**A table of Young's modulus, Debye temperature, mean nearest-neighbour distance and bulk modulus for crystals of three elements**

Collected here are the Young's modulus, Debye temperature, mean nearest-neighbour distance and bulk modulus of 15 crystals of three elements, as obtained from SevenNet-0 calculations in SevenNet.

| crystal | structure | Young's modulus (GPa) | elastic Debye temperature (K) | mean nearest-neighbour distance (Å) | bulk modulus (GPa) |
|---|---|---|---|---|---|
| Cs3MgBr5 | I4/mcm | 9.78 | 97.84 | 3.05 | 8.2 |
| Pb4SeS3 | Pm-3m | 57.62 | 188.74 | 3.03 | 48.4 |
| Lu3InS4 | Pm-3m | 52.01 | 190.68 | 2.74 | 79.1 |
| MgCoTe4 | P2_1/c | 48.96 | 189.83 | 2.65 | 55.3 |
| TaNbP2 | Pmm2 | 188.27 | 377.20 | 2.54 | 193.1 |
| SrPbF4 | R-3m | 71.81 | 277.12 | 2.54 | 61.7 |
| MgFeGe | P-62m | 90.02 | 332.20 | 2.54 | 85.9 |
| Si5Ge3Sn2 | Cm | 56.43 | 261.96 | 2.45 | 58.0 |
| Cu4ICl3 | P-43m | 28.48 | 178.07 | 2.40 | 53.7 |
| AlCuSe2 | Pmn2_1 | 54.71 | 249.83 | 2.37 | 56.1 |
| Co2SiGe | P2_1 | 177.25 | 430.60 | 2.34 | 175.5 |
| TaNbC2 | Fd-3m | 349.90 | 518.72 | 2.24 | 306.3 |
| HfTiO | P2/c | 209.46 | 393.28 | 2.17 | 230.5 |
| TiCrC2 | Fd-3m | 280.11 | 692.16 | 2.08 | 270.2 |
| NbSiC2 | P-4m2 | 135.73 | 464.22 | 1.96 | 161.2 |

At one end of the range lies TiCrC2, with a Debye temperature of 692.16 K. At the other lies Cs3MgBr5, with 97.84 K. A tendency can be seen for the bulk modulus to be higher in crystals whose Debye temperature is higher. Compared with Lu3InS4, Si5Ge3Sn2 has the higher Debye temperature (261.96 K against 190.68 K). Even so, its bulk modulus is lower: 58.0 GPa against 79.1 GPa. The 3 crystals that contain carbon have a mean Debye temperature of 558.37 K, the others one of 263.95 K.